This table gives the minimum direct gaps of 14 crystals of four elements. The figures were calculated, using G0W0@PBE within VASP 6.6.1. Structural relaxation was carried out earlier with r2SCAN+rVV10 and not repeated for these calculations. We include the mean atomic mass for comparison, but it is derived from the formula rather than from the calculations.

```
crystal            mean atomic mass (u)  minimum direct gap (eV)
Ge2Sn2Se3S (Pm)                   81.46                    1.101
ZrHf2Se5S (P3m1)                  97.24                    1.946
ScPbSbBr2 (P-6m2)                106.74                    1.393
W2Te2SeS (P3m1)                  122.32                    1.468
ScGeBi3Se7 (P3m1)                108.11                    0.964
W4TeSe3S4 (Pm)                   102.34                    1.592
Tl3AsSeS2 (Cm)                   118.74                    1.445
Mo4TeSe3S4 (Pm)                   73.05                    1.462
Ge2Sn2Te3Se (Pm)                 105.56                    0.759
ScPbPBr2 (P-6m2)                  88.59                    1.607
GeSnTeSe (Pmc2_1)                 99.48                    0.878
Mo2Te2SeS (P3m1)                  93.02                    1.332
MgSnTeS (R3m)                     75.67                    1.208
WMoTeSe3 (Cm)                    107.38                    1.527
```

The minimum direct gap ranges from 0.759 eV for Ge2Sn2Te3Se up to 1.946 eV for ZrHf2Se5S. The mean atomic mass and the minimum direct gap show no obvious connection across these crystals.

Compare ScPbSbBr2 and Ge2Sn2Te3Se: their mean atomic masses are almost equal, at 106.74 u and 105.56 u, whereas their minimum direct gaps differ markedly, at 1.393 eV and 0.759 eV. If we separate out the 4 crystals that contain germanium, their mean minimum direct gap comes to 0.925 eV, compared with 1.498 eV for the rest. Some of these crystals exist only on paper, and calculations of this kind do not show whether all of them can be made.